**Computed density, band gap and mean nearest-neighbour distance of crystals that contain carbon**

For 10 crystals that contain carbon, the density, band gap and mean nearest-neighbour distance were calculated with PBE+D3(BJ), using SIESTA, and are given in the following table.

| crystal | density (g/cm³) | band gap (eV) | mean nearest-neighbour distance (Å) |
|---|---|---|---|
| Na2CO3 (P6_3/mmc) | 2.405 | 3.377 | 1.692 |
| KCaCO3F (P-6m2) | 2.612 | 4.596 | 1.782 |
| CO2 (Ima2) | 2.636 | 6.950 | 1.397 |
| Al4C3 (R-3m) | 2.973 | 1.271 | 1.966 |
| Si8Ge3C3 (Cm) | 3.454 | 0.000 | 2.092 |
| ZnCO3 (R-3c) | 4.356 | 3.792 | 1.468 |
| ZnCdC2O6 (R-3) | 4.662 | 3.310 | 1.489 |
| Ga2CS (P3m1) | 4.691 | 1.218 | 2.081 |
| Ge3Sn8C3 (Cm) | 5.949 | 0.000 | 2.334 |
| SiPbC2 (P3m1) | 7.503 | 0.217 | 2.016 |

The mean nearest-neighbour distance and the band gap tend to move in opposite directions across the table. The tendency does not hold for KCaCO3F and ZnCdC2O6. With a mean nearest-neighbour distance of 1.782 Å, KCaCO3F exceeds ZnCdC2O6 (1.489 Å), but the band gap of KCaCO3F, 4.596 eV, is larger than that of ZnCdC2O6, 3.310 eV. The mean band gap is 4.405 eV over the 5 crystals that contain oxygen and 0.541 eV over the remaining ones.